**Computed density of states near the Fermi level, defect formation energy and outward shift of the neighbours for a set of point defects in crystals that contain nickel**

We calculated the density of states near the Fermi level, defect formation energy and outward shift of the neighbours of 9 point defects in crystals that contain nickel with r2SCAN in the unnamed plane-wave code. The results are collected in the table below.

| crystal | crystal structure | defect | DOS within 0.4 eV of the Fermi level (states/eV per atom) | defect formation energy (eV) | mean outward shift of neighbours (Å) |
|---|---|---|---|---|---|
| Al2NiPt | I4/mmm | Pt-on-Ni antisite, cell of 32 atoms | 0.38 | -0.54 | 0.042 |
| Co5Ni4 | I4/mmm | Co vacancy (next to 8 Co and 4 Ni), cell of 26 atoms | 0.95 | 1.73 | -0.009 |
| NiS | NiAs type | Ni vacancy, cell of 35 atoms | 0.71 | 0.07 | -0.035 |
| NiPtMo | Imm2 | Mo-on-Ni antisite, cell of 27 atoms | 0.69 | 1.08 | 0.017 |
| Th2Ni17 | P6_3/mmc | Ni vacancy (14-fold site), cell of 37 atoms | 1.04 | 0.96 | -0.009 |
| Ni | R-3m | Ni vacancy (site 1 of 2), cell of 26 atoms | 1.11 | 1.40 | -0.026 |
| La2InNi2 | P4/mbm | Ni vacancy, cell of 29 atoms | 0.73 | 0.23 | 0.058 |
| Co2NiSi6 | I4/mmm | Si-on-Co antisite, cell of 45 atoms | 0.18 | 2.97 | 0.140 |
| Ni2Pt2SiGe3 | Pm | Ge-on-Ni antisite (next to 4 Ge, 4 Pt and 2 Si), cell of 32 atoms | 0.34 | 2.58 | 0.106 |

- The outward shift of the neighbours and the density of states near the Fermi level tend to move in opposite directions: a larger outward shift of the neighbours usually goes with a lower density of states near the Fermi level.
- The tendency does not hold for the Ni vacancy in Th2Ni17 and the Ni vacancy in NiS. For the Ni vacancy in Th2Ni17, the outward shift of the neighbours is -0.009 Å and the density of states near the Fermi level is 1.04 states/eV per atom. For the Ni vacancy in NiS, they are -0.035 Å and 0.71 states/eV per atom. So the Ni vacancy in Th2Ni17 has the larger outward shift of the neighbours but the higher density of states near the Fermi level.
- Likewise, the Ni vacancy in La2InNi2 does not follow the tendency when set against the Mo-on-Ni antisite in NiPtMo. With 0.058 Å, the Ni vacancy in La2InNi2 has the larger outward shift of the neighbours, while the Mo-on-Ni antisite in NiPtMo has 0.017 Å. The density of states near the Fermi level of the Ni vacancy in La2InNi2, however, is higher: 0.73 states/eV per atom, where the Mo-on-Ni antisite in NiPtMo has 0.69 states/eV per atom.
- Among these crystals, the outward shift of the neighbours ranges from -0.035 Å for the Ni vacancy in NiS to 0.140 Å for the Si-on-Co antisite in Co2NiSi6.

The defects are neutral, and their energies are for atoms exchanged with the pure elements.